**Net spin moment per atom, density of states near the Fermi level and work function of films with (110) faces**

The net spin moment per atom, density of states near the Fermi level and work function of 13 films with (110) faces were calculated with SIESTA at the LDA level and are collected in the table. Before the calculations, the structures were relaxed using PBE.

\begin{tabular}{lrrrrr}
\hline
crystal & crystal structure & film & net moment per atom (μB) & DOS within 0.2 eV of the Fermi level (states/eV per atom) & work function (eV) \\
\hline
Ti2CrN3(110) & I4/mmm & 4.2 Å & 0.386 & 0.4 & 3.3 \\
MnZn2Cu(110) & P4/mmm & 7.7 Å & 0.779 & 0.6 & 4.1 \\
TiFe2Mo(110) & P4/mmm & 6.3 Å & 0.110 & 0.9 & 4.4 \\
MnCrTe2(110) & P4/mmm & 11.5 Å & 2.145 & 0.6 & 4.4 \\
MnFeNi2(110) & P4/mmm & 5.6 Å & 1.966 & 1.0 & 4.5 \\
AlFe(110) & – & 8 Å, Al at the surface & 0.692 & 1.1 & 4.6 \\
FeNi(110) & P4/nmm & 5.3 Å & 1.745 & 1.2 & 4.6 \\
TiAlFe2(110) & – & 8 Å, Ti at the surface & 0.298 & 1.1 & 4.7 \\
FeCoNi2B2(110) & Fmm2 & 7.3 Å & 0.580 & 0.9 & 4.7 \\
Fe2NiNO(110) & I4mm & 7.9 Å & 1.406 & 1.0 & 4.7 \\
Fe2CoNi(110) & P4/mmm & 4.1 Å & 2.038 & 0.9 & 4.9 \\
CoRh(110) & P4/mmm & 3.8 Å & 0.951 & 2.0 & 4.9 \\
Al2CoPt(110) & P4/mmm & 8.5 Å & 0.000 & 0.5 & 5.0 \\
\hline
\end{tabular}

In this table there is no clear relation between net spin moment per atom and density of states near the Fermi level.